Comparing crystals that contain arsenic by bulk modulus, Young's modulus and density

The table below lists the bulk modulus, Young's modulus and density of 10 crystals that contain arsenic, all calculated with PET-MAD-S 1.6 in UPET.

| crystal | bulk modulus (GPa) | Young's modulus (GPa) | density (g/cm³) |
|---|---|---|---|
| Al3GaSb2As2 (Pmm2) | 58.33 | 83.92 | 4.34 |
| Nb2AsP (Imm2) | 163.13 | 234.83 | 7.22 |
| CuAg2AsSe4 (Aem2) | 46.46 | 29.06 | 5.72 |
| AlGaSbAs (I2_12_12_1) | 58.08 | 85.01 | 4.71 |
| K4BeAsP (R3m) | 19.18 | 21.18 | 1.96 |
| Na2Mg2SbAs (Pccm) | 30.07 | 44.09 | 3.23 |
| Ga2AsP (R3m) | 69.66 | 110.23 | 4.74 |
| Ca3Ag3As2P (P-6) | 65.69 | 100.83 | 5.53 |
| Lu2Sc2AsP3 (I4/mmm) | 93.66 | 166.08 | 6.20 |
| Nb8AsP7 (C2) | 168.20 | 247.04 | 6.64 |

Among these crystals, Nb2AsP has the highest density (7.22 g/cm³). The lowest value, 1.96 g/cm³, is found for K4BeAsP. One trend stands out: when the bulk modulus is higher, the density is in most cases higher too. Exceptions do occur, such as Al3GaSb2As2 compared with CuAg2AsSe4. With 58.33 GPa against 46.46 GPa, Al3GaSb2As2 has the higher bulk modulus, but its density (4.34 g/cm³) is lower than that of CuAg2AsSe4 (5.72 g/cm³).